For 10 crystals of three elements, the band gaps were calculated with RPBE. The program used was ABINIT. The table below shows the results. All structures had first been relaxed with r2SCAN. The properties were then calculated with another method. The mean atomic mass in the table is not a result of the calculations. It follows directly from the chemical formula.

```
crystal                   mean atomic mass (u)  band gap (eV)
InBSb2 (P-4m2)                           92.29          0.000
Al4CuPt (I422)                           61.09          0.000
Al4CuIr (I422)                           60.62          0.000
HfTi3Si4 (Pm)                            54.30          0.000
HfTi3Si4 (Pmc2_1)                        54.30          0.000
KTaO3 (cubic perovskite)                 53.61          2.221
BaTiO3 (I4/m)                            46.64          2.742
NaNbN2 (R-3m)                            35.98          1.079
Si2GeO6 (C2)                             24.98          5.087
TiSi2O6 (C2)                             22.23          4.326
```

In general, the band gap is smaller where the mean atomic mass is higher, although there are exceptions. KTaO3 and NaNbN2 do not follow this tendency. KTaO3 has the higher mean atomic mass (53.61 u against 35.98 u), but its band gap is larger (2.221 eV against 1.079 eV). For HfTi3Si4 (Pmc2_1) and KTaO3, the mean atomic mass is 54.30 u and 53.61 u, respectively, which is nearly the same. The band gap is 0.000 eV and 2.221 eV, which is clearly different.